The values below were calculated, not measured. They cover Young's modulus, volume per atom and elastic constant C12 for 12 crystals that contain tin and were obtained with PET-OMat-S in UPET.

```
crystal             Young's modulus (GPa)  volume per atom (Å³)  C12 (GPa)
Cs2SnPbI6 (P4/m)                     16.1                49.745      12.67
Ge4SnSe3S2 (R-3m)                    77.6                22.582      27.42
Sn4Te3S5 (R3m)                       42.0                28.269      28.01
Ge2SnPb2C (I-4m2)                    60.7                27.347      30.16
Sr2SnSbP2 (P4mm)                     56.3                29.266      38.24
PtSnPb4C4 (P3m1)                     52.9                20.203      41.02
SiSnC2 (R3m)                        283.1                13.375      75.82
Si4GeSn3C8 (R3m)                    295.1                12.855      78.10
Si3SnC4 (P3m1)                      333.3                11.901      82.39
Fe6Si3SnPb2 (P3m1)                  138.5                15.735      93.53
Fe5SnB2 (I4/mcm)                    190.9                11.415     101.62
MgSnO3 (R-3)                        186.6                11.733     112.62
```

In elastic constant C12, the table spanned 12.67 GPa (Cs2SnPbI6) to 112.62 GPa (MgSnO3). Where the volume per atom was larger, the elastic constant C12 was mostly lower. The comparison of Sr2SnSbP2 with Ge4SnSe3S2 ran the other way. With 29.266 Å³ against 22.582 Å³, Sr2SnSbP2 had the larger volume per atom, yet its elastic constant C12 of 38.24 GPa was higher than the 27.42 GPa of Ge4SnSe3S2. Averaged over the 4 crystals that contain silicon, the elastic constant C12 was 82.46 GPa. For the rest it was 48.97 GPa.

It remains open from these calculations whether all the crystals can be made. Several are only hypothetical.